Here we give the maximum zone-centre phonon frequency without LO shift, elastic constant C44 and density of 9 crystals that contain gallium. The values come from PET-MAD-S 1.6+D3(BJ) calculations in UPET 0.3.1.

| crystal | structure | max. phonon at Γ, no LO shift (cm⁻¹) | C44 (GPa) | density (g/cm³) |
|---|---|---|---|---|
| ScAlGaN3 | I4mm | 752 | 198 | 5.3 |
| Sc4GaN5 | I4/mmm | 710 | 168 | 4.9 |
| Al5GaN6 | P31m | 734 | 113 | 3.8 |
| Ga5SbAs4 | R3m | 277 | 35 | 5.4 |
| Al4GaSb5 | R3m | 328 | 24 | 4.5 |
| LiGaTeS | R3m | 412 | 10 | 4.0 |
| Al3Ga5S8 | P3m1 | 445 | 9 | 3.3 |
| GaInTeSe | P-6m2 | 294 | 9 | 5.5 |
| GaIn3Se4 | P3m1 | 262 | 9 | 5.4 |

ScAlGaN3 has the highest maximum zone-centre phonon frequency without LO shift in the table, 752 cm⁻¹. GaIn3Se4 has the lowest, 262 cm⁻¹. In most cases, a crystal with a higher maximum zone-centre phonon frequency without LO shift also has a higher elastic constant C44. This is a tendency, not a law. Ga5SbAs4 and Al3Ga5S8 are a counterexample. With 445 cm⁻¹ against 277 cm⁻¹, Al3Ga5S8 has the higher maximum zone-centre phonon frequency without LO shift. But its elastic constant C44 is lower: 9 GPa, against 35 GPa for Ga5SbAs4. Group the crystals that contain nitrogen. There are 3 of them, with a mean maximum zone-centre phonon frequency without LO shift of 732 cm⁻¹. The others average 336 cm⁻¹.